## Table of electron affinity, minimum direct gap and ionisation energy for films that contain silicon

For 8 films that contain silicon, the electron affinity, minimum direct gap and ionisation energy were calculated with PBE+D3, using CP2K 2026.2, and are collected in the table. Before these calculations, the structures were relaxed with PBE.

\begin{tabular}{lrrrrr}
\hline
crystal & crystal structure & film & electron affinity (eV) & minimum direct gap (eV) & ionisation energy (eV) \\
\hline
SiC(10-10) & P6\_3mc & 8.0 Å, H-capped & 2.180 & 2.8 & 5.004 \\
SrAl2Si2(10-11) & P-3m1 & 6.5 Å & 4.036 & 0.2 & 4.266 \\
SiGeO4(001) & P2\_1 & 7.1 Å & 5.332 & 2.8 & 8.173 \\
Si5Te2O8(001) & – & 9 Å, Te at the surface & 4.046 & 1.6 & 5.561 \\
ZnSiAsP(11-20) & R3m & 3.9 Å & 4.422 & 0.6 & 4.921 \\
SiO2(001) & – & 9 Å, O at the surface & 4.603 & 3.5 & 8.111 \\
Si3N4(0001) & P6\_3/m & 7.3 Å & 3.966 & 2.0 & 5.874 \\
Si5Se2O8(001) & – & 9 Å, Se at the surface & 4.061 & 2.4 & 6.434 \\
\hline
\end{tabular}

SiO2(001) shows the largest minimum direct gap of the table and SrAl2Si2(10-11) the smallest. Where the minimum direct gap is larger, the ionisation energy is usually higher too.

An exception is seen for SiC(10-10) and Si3N4(0001): SiC(10-10) has the larger minimum direct gap of the two (2.8 eV against 2.0 eV), yet its ionisation energy is lower (5.004 eV against 5.874 eV). Among the listed crystals, 4 contain oxygen. Their mean minimum direct gap is 2.6 eV, compared with 1.4 eV for the rest.